**Tabulated degrees of spin polarisation near the Fermi level for crystals of space group P4/mmm**

For 15 crystals of space group P4/mmm, the degrees of spin polarisation near the Fermi level were calculated with r2SCAN in VASP, and the results are collected in the following table. The crystal structures had been relaxed beforehand with PBEsol. Unlike the other quantities, the mean atomic mass follows from the formula and is not a calculated result.

```
crystal    degree of spin polarisation (%)  mean atomic mass (u)
Mn2Co2N                               10.2                  48.3
LaMnAg2                               13.5                 102.4
Zn2FeW                                21.4                  92.6
Fe6RuGe                               28.1                  63.6
BaYMn2O5                              38.3                  46.2
Ta2FeRu                               38.9                 129.7
Zn2CrFe                               41.7                  59.7
KLaRu2O6                              45.9                  47.6
NiPt                                  61.5                 126.9
Sr2MnFeO6                             65.8                  38.2
BaCaRu2O6                             66.9                  47.6
ScRuBi2O6                             67.7                  66.0
CaCoO2                                78.0                  32.8
NbCo2Ni                               78.5                  67.4
PrBi2IO4                              92.9                  93.7
```

The mean atomic mass and the degree of spin polarisation near the Fermi level do not appear to be related in any clear way for the crystals listed here. A nearly equal mean atomic mass is found for Zn2FeW (92.6 u) and PrBi2IO4 (93.7 u), whereas the degree of spin polarisation near the Fermi level is 21.4 % for the former and 92.9 % for the latter. Averaged over the 7 crystals that contain oxygen, the degree of spin polarisation near the Fermi level amounts to 65.1 %. For the rest of the table the corresponding mean is 36.7 %.